### Defect formation energy and maximum shift of a host atom in a set of germanium vacancies

Here I have collected defect formation energy and maximum shift of a host atom for 7 germanium vacancies. All values were calculated with MACE-MPA-0, using MACE 0.3.16.

```
crystal    crystal structure                                                               defect  defect formation energy (eV)  max. shift of a host atom (Å)
GeO2                    Pnnm  Ge vacancy, −1% biaxial strain in the (100) plane, cell of 23 atoms                          10.6                            0.1
SiGe                      Cm                           Ge vacancy (site 5 of 6), cell of 35 atoms                           2.7                            0.3
Ge7Sn                   P3m1                           Ge vacancy (site 1 of 7), cell of 31 atoms                           2.0                            0.3
Si7Ge3                    C2                           Ge vacancy (site 2 of 2), cell of 39 atoms                           2.6                            0.3
Si5Ge5Sn2               P3m1                           Ge vacancy (site 5 of 5), cell of 35 atoms                           2.6                            0.4
SiGeSn                  P3m1                 Ge vacancy (next to 1 Ge and 3 Sn), cell of 35 atoms                           0.8                            0.5
Si3Ge2C                 P3m1                           Ge vacancy (site 1 of 2), cell of 23 atoms                           0.7                            0.5
```

The highest defect formation energy in the table belongs to the Ge vacancy in GeO2 (10.6 eV), the lowest to the Ge vacancy in Si3Ge2C (0.7 eV). On the whole, the maximum shift of a host atom falls as the defect formation energy rises: where the defect formation energy is higher, the maximum shift of a host atom is mostly smaller. For the Ge vacancy in Si5Ge5Sn2 and the Ge vacancy in Ge7Sn the order is different: the Ge vacancy in Si5Ge5Sn2 has the higher defect formation energy (2.6 eV versus 2.0 eV), while its maximum shift of a host atom (0.4 Å) is larger than that of the Ge vacancy in Ge7Sn (0.3 Å). The defect energies are for neutral defects, with atoms exchanged with the pure elements.